Band gap, electron affinity and ionisation energy for a set of films that contain aluminium

Calculated band gap, electron affinity and ionisation energy are given for 7 films that contain aluminium, using HSEsol as implemented in VASP. Crystal structures were relaxed beforehand with LDA.

```
crystal           crystal structure                    film  band gap (eV)  electron affinity (eV)  ionisation energy (eV)
AlIn2Sb3(11-20)                P3m1                   9.0 Å            1.3                    3.87                   5.132
YScAl2N4(110)                     –   8 Å, Y at the surface            0.9                    1.47                   2.403
ScAl2GaN4(110)                    –  8 Å, Ga at the surface            2.3                    3.23                   5.522
Al2InSb3(11-20)                P3m1                   6.6 Å            0.5                    4.76                   5.274
LuScAl2N4(110)                    –  8 Å, Lu at the surface            1.6                    1.51                   3.087
ScAlN2(110)                       –  8 Å, Sc at the surface            2.5                    1.71                   4.220
ScAlCu2O4(11-20)              P-3m1                   7.5 Å            3.0                    1.93                   4.952
```

Across the set, ionisation energy spans 2.403 eV (YScAl2N4(110)) to 5.522 eV (ScAl2GaN4(110)). Crystals with a higher ionisation energy tend to have a larger electron affinity as well.

This does not hold for ScAl2GaN4(110) and AlIn2Sb3(11-20): ScAl2GaN4(110) has the higher ionisation energy (5.522 eV against 5.132 eV), but its electron affinity is smaller (3.23 eV against 3.87 eV). The 4 crystals that contain nitrogen have a mean ionisation energy of 3.808 eV, the others 5.119 eV.